Below are 13 films with (010) faces with their electron affinity and band gap, calculated with LDA using VASP. The structures come from an earlier relaxation with HSE06.

| crystal | crystal structure | film | electron affinity (eV) | band gap (eV) |
|---|---|---|---|---|
| Pb2TeSe(010) | C2/m | 4.4 Å | 3.75 | 1.260 |
| SnPb4TeSe4(010) | R3m | 8.7 Å | 3.91 | 0.855 |
| CaO2(010) | C2/c | 3.5 Å | 2.64 | 2.774 |
| Mg2CdSeS2(010) | Cmc2_1 | 7.1 Å | 4.04 | 2.376 |
| CdSiN2(010) | Pna2_1 | 16.7 Å | 4.39 | 1.526 |
| Ag2SnTe2Se(010) | Cmc2_1 | 6.7 Å | 4.64 | 0.858 |
| TaGaO4(010) | P2/c | 16.7 Å | 4.65 | 3.187 |
| CdGeN2(010) | Pna2_1 | 13.7 Å | 5.04 | 0.988 |
| SiGeN2O(010) | Cc | 11.3 Å | 4.35 | 2.488 |
| SrW2O6(010) | C2/m | 13.2 Å | 4.91 | 1.389 |
| Ag2SiSe3(010) | Cmc2_1 | 10.8 Å | 4.59 | 0.981 |
| Ga2O3(010) | Pbcn | 7.5 Å | 5.90 | 0.997 |
| SrS3(010) | Aea2 | 16.1 Å | 3.93 | 1.149 |

Ga2O3(010) has the largest electron affinity in the table, at 5.90 eV. CaO2(010) has the smallest electron affinity, at 2.64 eV. In this set, the band gap and the electron affinity seem to vary independently of each other.